The calculations used PBEsol as implemented in VASP. They were carried out for 14 films that contain tellurium. The table gives the resulting ionisation energy, mean nearest-neighbour distance and minimum direct gap.

```
crystal            crystal structure    film  ionisation energy (eV)  mean nearest-neighbour distance (Å)  minimum direct gap (eV)
Pb3TeSe2(110)                 I4/mmm   9.3 Å                   4.412                                 3.01                     0.54
Pb4TeSeS2(100)                  C2/m  21.1 Å                   5.129                                 2.88                     0.60
LiScTe4(001)                  P2_1/c  10.4 Å                   4.961                                 2.79                     0.56
In2Te5(100)                     I4/m   8.0 Å                   5.367                                 2.77                     1.23
Sn4Pb2Te3Se3(110)               P2/m   3.8 Å                   4.446                                 2.76                     0.26
ZnCd4Te5(11-20)                  R3m   4.5 Å                   5.394                                 2.69                     2.04
Cd5HgTe3Se3(010)                  Cm  20.0 Å                   5.248                                 2.66                     0.52
Hg5Te4S(100)                    Imm2   9.1 Å                   5.019                                 2.66                     0.67
GaInTeS(100)                  Pmn2_1   8.2 Å                   5.414                                 2.58                     0.73
Mg4TeSe3(010)                     Cm  10.8 Å                   6.028                                 2.56                     2.53
ScAlTeC(11-20)                   R3m  15.2 Å                   4.574                                 2.13                     0.52
Al2TeC(11-20)                    R3m   3.6 Å                   5.053                                 2.06                     1.59
SrGeTeO6(11-20)                 P312  10.2 Å                   6.866                                 1.93                     1.69
Zn2Te3O8(001)                   C2/c   5.8 Å                   5.853                                 1.88                     3.34
```

In most pairs of crystals, the one with the higher ionisation energy also has the larger minimum direct gap. Compare Cd5HgTe3Se3(010) with Hg5Te4S(100). Cd5HgTe3Se3(010) has the higher ionisation energy of the two, 5.248 eV against 5.019 eV. Its minimum direct gap is still smaller, 0.52 eV against 0.67 eV. This pair is an exception. A further counterexample is GaInTeS(100) compared with Al2TeC(11-20). The ionisation energy of GaInTeS(100) is 5.414 eV. The ionisation energy of Al2TeC(11-20) is 5.053 eV. Even so, the minimum direct gap of GaInTeS(100) is smaller: 0.73 eV for GaInTeS(100) against 1.59 eV for Al2TeC(11-20). Taken together, the 3 crystals that contain lead average 0.47 eV in minimum direct gap. The remaining crystals average 1.40 eV.